### Results for point defects in crystals that contain oxygen: maximum shift of a host atom, outward shift of the neighbours and gap between filled and empty levels

This table collects our PBEsol results for the maximum shift of a host atom, outward shift of the neighbours and gap between filled and empty levels of 9 point defects in crystals that contain oxygen. We run all calculations in Quantum ESPRESSO.

| crystal | crystal structure | defect | max. shift of a host atom (Å) | mean outward shift of neighbours (Å) | gap between filled and empty levels (eV) |
|---|---|---|---|---|---|
| ZnO | rock salt | O vacancy, cell of 31 atoms | 0.071 | -0.07 | 1.3 |
| Li2TaNbO6 | R3 | Ta-on-Li antisite (site 2 of 2), cell of 40 atoms | 0.178 | -0.02 | 0.1 |
| Mg2Ti3O8 | P6_3mc | Mg vacancy (4-fold site), cell of 25 atoms | 0.182 | 0.15 | 0.3 |
| BaSnO3 | cubic perovskite | Ba vacancy, cell of 34 atoms | 0.141 | 0.12 | 0.0 |
| ZrO2 | P4_2/nmc | Zr vacancy, cell of 23 atoms | 0.276 | 0.06 | 0.2 |
| ZrSi3O8 | P3 | O vacancy (site 3 of 4), cell of 35 atoms | 0.432 | -0.36 | 4.8 |
| ZrTi3O8 | Cm | O vacancy (site 7 of 8), cell of 35 atoms | 0.225 | 0.06 | 0.0 |
| ZrHf3O8 | Pmm2 | Hf vacancy (site 1 of 2), cell of 23 atoms | 0.362 | 0.27 | 0.0 |
| CaMgO4 | P2_1/c | Ca vacancy, cell of 23 atoms | 0.426 | 0.31 | 0.0 |

Sorting the rows by gap between filled and empty levels shows that the outward shift of the neighbours mostly drops along the way, so a larger gap between filled and empty levels tends to mean a smaller outward shift of the neighbours. The Mg vacancy in Mg2Ti3O8 and the O vacancy in ZrTi3O8 go against this tendency. The gap between filled and empty levels of the Mg vacancy in Mg2Ti3O8 is larger (0.3 eV against 0.0 eV), yet its outward shift of the neighbours is larger (0.15 Å against 0.06 Å).